# Calculated band gaps of crystals that contain lithium

This table gives the band gaps of 8 crystals that contain lithium. The figures were calculated, using r2SCAN+SOC within VASP 6.6.1. Before these calculations, the structures were relaxed using r2SCAN, which is not the method used for the values here. Bear in mind that the mean atomic mass is a property of the formula alone and not an output of the calculations.

| crystal | band gap (eV) | mean atomic mass (u) |
|---|---|---|
| CsLi3S2 (P-3m1) | 3.06 | 36 |
| LiScRhSb (F-43m) | 1.01 | 69 |
| LiYRhSb (F-43m) | 0.88 | 80 |
| LiLuRhSb (F-43m) | 0.78 | 102 |
| Ca2LiRuO6 (I4/m) | 0.00 | 28 |
| LiYbRhSb (F-43m) | 0.00 | 101 |
| Sr2LiRuO6 (I4/m) | 0.00 | 38 |
| LiHg (CsCl type) | 0.00 | 104 |

We find no clear pattern linking the band gap to the mean atomic mass in this set.